Crystals that contain manganese: calculated density and mean nearest-neighbour distance

For 11 crystals that contain manganese, the density and mean nearest-neighbour distance were calculated with MACE-MPA-0, using MACE. The results are given in the table below. The mean atomic mass is given by the formula of each crystal and does not come from the calculations.

```
crystal,structure,mean atomic mass (u),density (g/cm³),mean nearest-neighbour distance (Å)
MnNi6Pd5,P4/mmm,78,9.93,2.59
MnFe2Pt9,P4/mmm,160,17.67,2.76
TiMnSbAs,P3m1,75,6.58,2.60
MnSnBi,Fmmm,128,9.48,2.90
MnFeB2,Pmn2_1,33,7.04,1.94
K2MnS2,Ibam,39,2.33,2.75
MnZn4Se5,R3m,71,4.88,2.50
MnCoB2,Pmn2_1,34,7.29,1.95
MnCu3Sb2,P4mm,82,7.96,2.65
MnFe2,C2/m,56,8.65,2.44
Mn2Ni3Ag3,P-4m2,76,8.80,2.67
```

Of all crystals listed, MnSnBi has the largest mean nearest-neighbour distance (2.90 Å), while MnFeB2 has the smallest (1.94 Å). The mean atomic mass broadly follows the mean nearest-neighbour distance: where the mean nearest-neighbour distance is larger, the mean atomic mass is mostly higher too. One exception concerns K2MnS2 and MnNi6Pd5. The mean nearest-neighbour distance is larger for K2MnS2 (2.75 Å) than for MnNi6Pd5 (2.59 Å), while the mean atomic mass of K2MnS2, at 39 u, is lower than that of MnNi6Pd5, at 78 u. Although the mean nearest-neighbour distance of MnFe2Pt9 (2.76 Å) is close to that of K2MnS2 (2.75 Å), their mean atomic mass differs clearly: 160 u against 39 u.